# Calculated Fermi velocity and net spin moment per atom of crystals of the NiAs type

Calculations with PBEsol in Quantum ESPRESSO give the Fermi velocity and net spin moment per atom for the 7 crystals of the NiAs type in the table below. We did not relax the structures with the same method: that step had already been done with PBE. The mean atomic mass is fixed by the composition, so it is given here without any calculation.

```
crystal  mean Fermi velocity (×10⁵ m/s)  net moment per atom (μB)  mean atomic mass (u)
CoIr                               3.09                     0.980                   126
MnTe                               4.11                     2.037                    91
MnSe                               4.03                     2.138                    67
CrSe                               3.43                     1.894                    65
MnAs                               3.49                     1.455                    65
CoCu                               3.29                     0.832                    61
AlCo                               3.34                     0.343                    43
```

If we compare two crystals, the one with the larger net spin moment per atom will in most cases also have the higher Fermi velocity. One exception: CoIr has a larger net spin moment per atom than AlCo (0.980 μB against 0.343 μB), while its Fermi velocity is lower (3.09 ×10⁵ m/s against 3.34 ×10⁵ m/s). Of all the crystals in the table, MnSe has the largest net spin moment per atom, 2.138 μB, and AlCo the smallest, 0.343 μB. Splitting the table in two, we find a mean net spin moment per atom of 0.718 μB for the 3 crystals that contain cobalt and of 1.881 μB for the rest.